### A table of electron affinity, band gap and surface energy for films with (11-20) faces

Using r2SCAN in VASP, we calculated the electron affinity, band gap and surface energy of 15 films with (11-20) faces, and the results are listed below.

| crystal | crystal structure | film | electron affinity (eV) | band gap (eV) | surface energy (J/m²) |
|---|---|---|---|---|---|
| NaCoO2(11-20) | R-3m | 10.1 Å | 3.2 | 0.51 | 2.1 |
| MgO(11-20) | wurtzite | 9.9 Å | 2.1 | 3.78 | 1.6 |
| ZnGeN2(11-20) | R3m | 4.8 Å | 5.0 | 0.78 | 1.5 |
| MgCdS2(11-20) | R-3m | 11.4 Å | 4.0 | 1.31 | 0.8 |
| Al3In2P5(11-20) | R3m | 4.0 Å | 3.6 | 2.44 | 0.7 |
| MgS2(11-20) | R-3m | 21.9 Å | 3.9 | 1.41 | 0.7 |
| AlIn2Sb3(11-20) | P3m1 | 6.8 Å | 4.5 | 0.44 | 0.5 |
| InAs(11-20) | wurtzite | 8.6 Å | 3.9 | 1.39 | 0.5 |
| Zn2BeS3(11-20) | P3m1 | 7.3 Å | 2.9 | 3.56 | 0.5 |
| Ca2TeSe(11-20) | R3m | 9.5 Å | 2.5 | 2.91 | 0.4 |
| PdTeSe(11-20) | P3m1 | 3.9 Å | 4.1 | 0.68 | 0.4 |
| MgGeSb2(11-20) | P3m1 | 8.9 Å | 4.7 | 0.17 | 0.3 |
| HgPbS2(11-20) | R3m | 6.1 Å | 3.9 | 1.63 | 0.3 |
| CdTe(11-20) | wurtzite | 9.2 Å | 3.6 | 2.07 | 0.2 |
| CdPbTeS(11-20) | R3m | 8.4 Å | 3.6 | 1.51 | 0.2 |

The table spans band gap values from 0.17 eV for MgGeSb2(11-20) up to 3.78 eV for MgO(11-20). In most cases, the crystals with a larger band gap show a smaller electron affinity. Exceptions exist. Take MgS2(11-20): its band gap, 1.41 eV, is larger than that of NaCoO2(11-20), 0.51 eV. Yet its electron affinity, 3.9 eV, is larger than that of NaCoO2(11-20), 3.2 eV.